Here are effective electron mass and minimum direct gap for 13 crystals that contain gallium. The calculations used r2SCAN and were carried out in VASP. Before these calculations, all structures had been relaxed with PBE. The mean atomic mass is derived from the formula, not from the calculations.

```
crystal     structure  electron mass (mₑ)  minimum direct gap (eV)  mean atomic mass (u)
Y3GaO6             R3                0.47                     4.80                  43.2
AlGaPN         Pmc2_1                0.23                     1.24                  35.4
LuGa3O6            Cm                0.31                     2.91                  48.0
Sc2AlGaO6          R3                2.52                     5.17                  28.3
YAl2Ga3N6          Cm                0.23                     2.61                  36.3
Al2GaB2N5         R3m                0.41                     3.91                  21.5
AlGaSe3           R32                0.05                     0.46                  66.7
MnGa2O4        spinel                0.28                     1.60                  36.9
Lu3GaO6            Cm                0.42                     3.54                  69.1
GaIn3O6            R3                0.18                     1.84                  51.0
Mg2ScGa3O8         Cm                0.32                     3.09                  30.8
Lu3GaO6            R3                0.39                     4.72                  69.1
LaYGa2O6        P-3m1                0.38                     3.24                  46.3
```

- The effective electron mass ranges from 0.05 mₑ for AlGaSe3 to 2.52 mₑ for Sc2AlGaO6.
- The minimum direct gaps mostly follow the effective electron masses. A crystal with a larger effective electron mass usually has a larger minimum direct gap.
- Compare Lu3GaO6 (Cm) with Lu3GaO6 (R3). The effective electron mass of Lu3GaO6 (Cm), 0.42 mₑ, is larger than the 0.39 mₑ of Lu3GaO6 (R3). The minimum direct gap of Lu3GaO6 (Cm), 3.54 eV, is smaller than the 4.72 eV of Lu3GaO6 (R3). This goes against the tendency.